# Calculated mean nearest-neighbour distance and work function: films that contain titanium

Each row holds one of 7 films that contain titanium. The columns give mean nearest-neighbour distance and work function. The values come from calculations with LDA in VASP 6.6.1.

| crystal | crystal structure | film | mean nearest-neighbour distance (Å) | work function (eV) |
|---|---|---|---|---|
| HfTi2(110) | C2/m | 11.5 Å | 2.752 | 3.666 |
| TiB(001) | Pnma | 9.0 Å | 1.998 | 3.908 |
| Ti2Ag(001) | I4/mmm | 17.8 Å | 2.783 | 4.279 |
| ZrTiSi4(010) | Pmmn | 3.6 Å | 2.452 | 4.392 |
| ZrTiAg(001) | – | 12 Å, Zr at the surface | 2.808 | 4.414 |
| Ti2AlSi3(010) | – | 8 Å, Al at the surface | 2.487 | 4.541 |
| TiFeCoRe(110) | P4mm | 4.2 Å | 2.380 | 4.675 |

The mean nearest-neighbour distance ranges from 1.998 Å for TiB(001) to 2.808 Å for ZrTiAg(001). In this table the mean nearest-neighbour distance and the work function show no clear relation.